# Results on net spin moment per atom, volume per atom and density for crystals that contain strontium

The table below lists net spin moment per atom, volume per atom and density for 8 crystals that contain strontium, all calculated at the PBEsol level with VASP.

```
crystal     structure  net moment per atom (μB)  volume per atom (Å³)  density (g/cm³)
SrMnNiAs2       I-4m2                      0.58                18.516            6.297
SrFe2P4O14        P-1                      0.48                12.288            3.521
Sr3Ru2O7       I4/mmm                      0.29                12.880            6.199
Sr2ZrFeO6       Fm-3m                      0.20                12.064            5.758
Sr2TiCrO6      P4/mmm                      0.20                11.373            5.418
Sr3Zr2RuO9      P-3m1                      0.13                13.308            5.743
Sr2TiVO6       P4/mmm                      0.06                11.484            5.351
SrTiFe2O6          R3                      0.00                11.031            5.166
```

As a rule, a larger volume per atom goes along with a larger net spin moment per atom in this table. For Sr3Zr2RuO9 and SrFe2P4O14, things go the other way: Sr3Zr2RuO9 leads in volume per atom with 13.308 Å³ against 12.288 Å³, but its net spin moment per atom is smaller, at 0.13 μB compared with 0.48 μB. With almost equal volumes per atom, 12.288 Å³ for SrFe2P4O14 and 12.064 Å³ for Sr2ZrFeO6, the two still differ in net spin moment per atom: 0.48 μB against 0.20 μB.